Below are the minimum optical phonon frequency, density and elastic constant C12 for 10 crystals of space group P-4m2 that contain oxygen. All values were calculated with MACE-MPA-0 using MACE 0.3.16.

| crystal | min. optical phonon at Γ (cm⁻¹) | density (g/cm³) | C12 (GPa) |
|---|---|---|---|
| Cs2K3NaTeO2 | 35 | 2.893 | 7 |
| Cs2K3CuTeO2 | 34 | 3.300 | 11 |
| Na3Ag3I2O2 | 51 | 5.488 | 33 |
| Mg3CdO4 | 85 | 3.903 | 44 |
| Zn2SeO | 50 | 5.479 | 54 |
| Zn3CdTe2O2 | 17 | 6.031 | 60 |
| ZnCuO2 | 91 | 5.521 | 67 |
| ZrNbO4 | 39 | 6.073 | 225 |
| NbAlO4 | 32 | 4.978 | 257 |
| NbVO4 | 72 | 5.605 | 259 |

ZrNbO4 has the highest density in the table, 6.073 g/cm³, and Cs2K3NaTeO2 the lowest, 2.893 g/cm³. In most cases, a crystal with a higher density also has a higher elastic constant C12. Against this tendency, Zn3CdTe2O2 has a higher density than NbAlO4 (6.031 g/cm³ against 4.978 g/cm³) and still a lower elastic constant C12 (60 GPa against 257 GPa). Take ZnCuO2 (density 5.521 g/cm³, elastic constant C12 67 GPa) and NbVO4 (density 5.605 g/cm³, elastic constant C12 259 GPa): nearly the same density, but clearly different elastic constant C12.